### Effective electron mass and band gap calculated for crystals of three elements

The following table contains calculated values of effective electron mass and band gap for 11 crystals of three elements. The calculations were carried out in VASP 6.6.1 with PBEsol.

| crystal | electron mass (mₑ) | band gap (eV) |
|---|---|---|
| ThSn2O6 (P-31m) | 0.452 | 3.199 |
| Na4SeS (Pmmn) | 0.250 | 2.098 |
| Mg2CdO3 (C2/m) | 0.260 | 1.926 |
| NaGaSe2 (I4/mcm) | 0.322 | 1.550 |
| HfGe5N8 (I-4) | 0.223 | 1.470 |
| In2TeS4 (I4/m) | 0.281 | 1.414 |
| K2PdC2 (P-3m1) | 0.364 | 1.325 |
| NaCu7O4 (C2/m) | 1.668 | 0.859 |
| LiCuF2 (P6_3/mmc) | 0.866 | 0.597 |
| GaInS3 (R-3) | 0.073 | 0.479 |
| Cu2SiSe3 (Cc) | 0.064 | 0.310 |

The effective electron mass ranges from 0.064 mₑ for Cu2SiSe3 to 1.668 mₑ for NaCu7O4. In this table, effective electron mass and band gap are not related in any clear way. When the mean effective electron mass is taken separately, 0.866 mₑ is obtained for the 3 crystals that contain copper and 0.278 mₑ for the others.